Data set: densities of states near the Fermi level of crystals that contain boron

We calculate the densities of states near the Fermi level of 17 crystals that contain boron with optB86b-vdW, running VASP, and collect the results in this table. All structures use geometries that PBE relaxed beforehand. Unlike the other columns, the mean atomic mass follows from the formula rather than from the calculations.

| crystal | DOS within 0.2 eV of the Fermi level (states/eV per atom) | mean atomic mass (u) |
|---|---|---|
| ReBC (P6_3mc) | 0.248 | 69.68 |
| FeBC (P6_3mc) | 0.464 | 26.22 |
| TiB (Pnma) | 0.516 | 29.34 |
| LuNi2B2C (I4/mmm) | 0.496 | 54.33 |
| ZnRuB4 (Pmm2) | 0.385 | 34.95 |
| Fe3CoB2 (Fmm2) | 0.742 | 41.35 |
| RuBC (P6_3mc) | 0.582 | 41.30 |
| CoNi3B2 (Fmm2) | 0.745 | 42.77 |
| Al3B5C (Amm2) | 0.172 | 16.33 |
| IrBC (P6_3mc) | 0.436 | 71.68 |
| V3B2 (P4/mbm) | 0.361 | 34.89 |
| FeB (Pnma) | 0.817 | 33.33 |
| CoPd3B2 (Fmm2) | 0.636 | 66.64 |
| OsBC (P6_3mc) | 0.496 | 71.02 |
| Cd3Ge3B2C2 (P-6m2) | 0.331 | 60.08 |
| Mn3CoB2 (Fmm2) | 1.148 | 40.89 |
| VB2 (P6/mmm) | 0.416 | 24.19 |

Mn3CoB2 has the highest density of states near the Fermi level in the table, at 1.148 states/eV per atom, and Al3B5C has the lowest, at 0.172 states/eV per atom. In these data, the mean atomic mass does not follow the density of states near the Fermi level in any clear way. For the 4 crystals that contain cobalt, the density of states near the Fermi level averages 0.818 states/eV per atom, compared with 0.440 states/eV per atom for the rest.